## Data set on crystals of three elements: density and volume per atom

In the table, 15 crystals of three elements are listed together with their density and volume per atom, obtained from PBEsol calculations performed in the unnamed code. The mean atomic mass in the table is not a calculated result but follows from the chemical formula.

| crystal | structure | mean atomic mass (u) | density (g/cm³) | volume per atom (Å³) |
|---|---|---|---|---|
| Si6SnC3 | Cm | 32.3 | 3.93 | 13.67 |
| Cd2As2O7 | C2/m | 44.2 | 5.35 | 13.72 |
| Zr2GaFe3 | P6_3/mmc | 70.0 | 8.15 | 14.25 |
| W2SiGe3 | Amm2 | 102.3 | 11.70 | 14.52 |
| Ti2Al3Rh | Pmm2 | 46.6 | 5.16 | 15.01 |
| LiZnGe | P6_3mc | 48.3 | 5.07 | 15.82 |
| ZrMnF6 | Fm-3m | 32.5 | 3.12 | 17.30 |
| GeSn5C4 | R3m | 71.4 | 6.60 | 17.96 |
| MgCr2Se4 | spinel | 63.5 | 4.94 | 21.32 |
| Mg4TeSe3 | Pm-3m | 57.7 | 4.41 | 21.72 |
| MgZn5Se6 | Pmm2 | 68.8 | 4.97 | 22.96 |
| Nb6PbSe16 | Amm2 | 88.2 | 5.77 | 25.38 |
| Ga7Sb4As3 | Cm | 85.7 | 5.49 | 25.92 |
| Ga6Sb5As | Cm | 91.8 | 5.55 | 27.48 |
| In7Sb4As3 | Cm | 108.3 | 5.66 | 31.73 |

In general, the mean atomic mass is higher where the density is higher. This does not hold for Cd2As2O7 compared with MgCr2Se4. With a higher density, 5.35 g/cm³ versus 4.94 g/cm³, Cd2As2O7 nonetheless has a lower mean atomic mass, 44.2 u versus 63.5 u. Although the atoms of MgCr2Se4 are heavier, it is the less dense of the two, because they take up more room: 21.32 Å³ per atom against 13.72 Å³ for Cd2As2O7. The lowest density was calculated for ZrMnF6, 3.12 g/cm³, whereas W2SiGe3 reaches the highest density in the set, 11.70 g/cm³.